# A comparison of density of states near the Fermi level, formation energy and volume per atom among crystals that contain antimony

The table below lists the density of states near the Fermi level, formation energy and volume per atom of 11 crystals that contain antimony, all calculated with revPBE in SIESTA 5.4.2.

```
crystal	structure	DOS within 0.2 eV of the Fermi level (states/eV per atom)	formation energy (eV/atom)	volume per atom (Å³)
LaInSb	I4_1md	0.44	-0.58	32.70
AuSbTeSe	R3m	0.33	0.00	26.47
Ga2SbAsP2	Imm2	0.39	-0.04	26.16
SrAg4Sb2	R-3m	0.13	-0.33	25.01
GaBSb2	P3m1	0.07	0.28	24.78
NiSb2	Pnnm	0.45	-0.06	22.30
LaCuSbO	P4/nmm	0.38	-1.59	21.46
Zn5Sb	R32	0.28	0.17	20.13
Na2AgSbO4	P-6m2	0.25	-0.89	16.35
Na2CuSbO4	P-6m2	0.26	-0.92	15.04
Ni5CuSb2	Amm2	0.91	0.00	13.82
```

Comparing the density of states near the Fermi level with the formation energy across the table reveals no clear trend.